**Computed values of surface energy and mean nearest-neighbour distance, films with (110) faces**

Here you find 10 films with (110) faces, each with its surface energy and mean nearest-neighbour distance. These numbers come from rigid-ion Morse calculations run in LAMMPS.

\begin{tabular}{lrrrr}
\hline
crystal & crystal structure & film & surface energy (J/m²) & mean nearest-neighbour distance (Å) \\
\hline
MgO(110) & zinc blende & 6.4 Å & 1.3 & 1.93 \\
SnO2(110) & rutile & 6.8 Å & 1.8 & 1.98 \\
GeSnO4(110) & I4\_1md & 7.0 Å & 2.0 & 1.82 \\
GeO2(110) & rutile & 15.6 Å & 1.9 & 1.85 \\
Li2O(110) & antifluorite & 14.7 Å & 0.9 & 1.98 \\
MgZnO2(110) & P4/mmm & 17.0 Å & 1.1 & 2.10 \\
ZnO(110) & zinc blende & 11.3 Å & 1.3 & 1.93 \\
SiO2(110) & C222\_1 & 4.3 Å & 1.3 & 1.59 \\
SrO(110) & rock salt & 7.2 Å & 1.1 & 2.51 \\
TiO2(110) & rutile & 6.4 Å & 1.5 & 1.86 \\
\hline
\end{tabular}

In most cases, the crystal with the larger mean nearest-neighbour distance has the lower surface energy. SnO2(110) and SiO2(110) go against this tendency. With a mean nearest-neighbour distance of 1.98 Å, SnO2(110) is above SiO2(110) (1.59 Å), while the surface energy of SnO2(110), 1.8 J/m², is higher than that of SiO2(110), 1.3 J/m².